## Table of density of states near the Fermi level and change in volume per atom for point defects in crystals that contain antimony

Each row is one of 13 point defects in crystals that contain antimony. The columns hold density of states near the Fermi level and change in volume per atom. The values come from r2SCAN calculations run in VASP 6.6.1.

| crystal | crystal structure | defect | DOS within 0.4 eV of the Fermi level (states/eV per atom) | change in volume (%) |
|---|---|---|---|---|
| LaPd2Sb2 | P4/nmm | Hf-doped, cell of 30 atoms | 0.391 | −0.208 |
| NiCuSb2 | P-3m1 | 25% Al | 0.393 | 4.152 |
| MnRu2Sb | Heusler | Cr-doped, cell of 32 atoms | 0.470 | −0.036 |
| TiSb2 | I4/mcm | Mg-doped, cell of 24 atoms | 0.433 | 1.952 |
| PtSb2 | Pa-3 | 6.25% Bi | 0.149 | 0.826 |
| LaSb2As3 | Amm2 | 16.7% Sn, +1.5% biaxial strain in the (10-10) plane | 0.395 | 1.603 |
| Ga2In2Sb3As | R3m | Pb-doped, cell of 32 atoms | 0.100 | 1.311 |
| AlB3Sb2P2 | Cmm2 | Ge-doped, cell of 32 atoms | 0.098 | 3.264 |
| NiSbS | P2_13 | Cu-doped, cell of 24 atoms | 0.385 | 1.347 |
| SrAg4Sb2 | R-3m | 6.25% Cd | 0.158 | 0.376 |
| Ti2SbP | P6_3/mmc | 25% Cd | 0.561 | 0.461 |
| Cd6SnSb | P4/mmm | 8.33% Pb | 0.422 | 2.975 |
| GaIn2Sb3 | P3m1 | Cd-doped, cell of 24 atoms | 0.183 | −0.857 |

Sorting by change in volume per atom gives no clear order in density of states near the Fermi level.